Results for crystals that contain nitrogen: mean nearest-neighbour distance and density

Scope: 8 crystals that contain nitrogen. Quantities: mean nearest-neighbour distance and density. Method: r2SCAN, run in VASP 6.6.1. The column for mean atomic mass follows directly from each formula and involves no calculation of the crystal.

| crystal | structure | mean nearest-neighbour distance (Å) | mean atomic mass (u) | density (g/cm³) |
|---|---|---|---|---|
| Si3N4 | P31c | 1.727 | 20 | 3.19 |
| HfGe2N4 | spinel | 2.029 | 54 | 8.14 |
| Ti3CN2 | Cmcm | 2.119 | 31 | 5.23 |
| ZrTiN2 | Cmmm | 2.165 | 42 | 6.38 |
| ZrTaN2 | Pmma | 2.242 | 75 | 11.04 |
| Hf7CN6 | R-3m | 2.256 | 96 | 13.73 |
| Sr2CaN2 | I4/mmm | 2.456 | 49 | 3.61 |
| Ca6Sb2AsN | Fm-3m | 2.688 | 57 | 3.48 |

The density ranges from 3.19 g/cm³ for Si3N4 to 13.73 g/cm³ for Hf7CN6. The density and the mean atomic mass tend to rise together. Where the density is higher, the mean atomic mass is mostly higher. One exception is ZrTiN2 against Ca6Sb2AsN: ZrTiN2 has the higher density (6.38 g/cm³ against 3.48 g/cm³), yet its mean atomic mass is lower (42 u against 57 u). The heavier atoms of Ca6Sb2AsN would raise its density. Its volume per atom of 27.3 Å³, against 10.9 Å³ for ZrTiN2, lowers it by more. Density being mean atomic mass divided by volume per atom, Ca6Sb2AsN ends up the less dense crystal.